The values in this table are work function and density of states near the Fermi level for 11 films with (100) faces, calculated in VASP 6.6.1 at the r2SCAN+rVV10 level. All structures used here come from an earlier relaxation with PBEsol.

| crystal | crystal structure | film | work function (eV) | DOS within 0.2 eV of the Fermi level (states/eV per atom) |
|---|---|---|---|---|
| OsO2(100) | rutile | 4.5 Å | 5.4 | 0.81 |
| Fe2PdPt(100) | I4/mmm | 7.6 Å | 4.8 | 0.76 |
| TaVN2(100) | Imm2 | 8.5 Å | 4.5 | 0.62 |
| CuSe2(100) | Pnnm | 10.0 Å | 5.1 | 0.56 |
| Cu3Sn(100) | Pmmn | 4.3 Å | 4.6 | 0.49 |
| Ga5W2(100) | P4/mbm | 9.1 Å | 4.6 | 0.45 |
| GeSn(100) | C2/m | 16.1 Å | 4.5 | 0.41 |
| Al2NiPt(100) | P2_1 | 9.5 Å | 4.6 | 0.36 |
| HgTe(100) | I-4m2 | 14.7 Å | 4.6 | 0.33 |
| Cu2As(100) | P4/nmm | 9.4 Å | 5.0 | 0.30 |
| Pt2SiGe(100) | Pmma | 9.8 Å | 4.9 | 0.17 |

In this table there is no clear relation between the work function and the density of states near the Fermi level. OsO2(100) has the highest density of states near the Fermi level, at 0.81 states/eV per atom, while Pt2SiGe(100) has the lowest, at 0.17 states/eV per atom.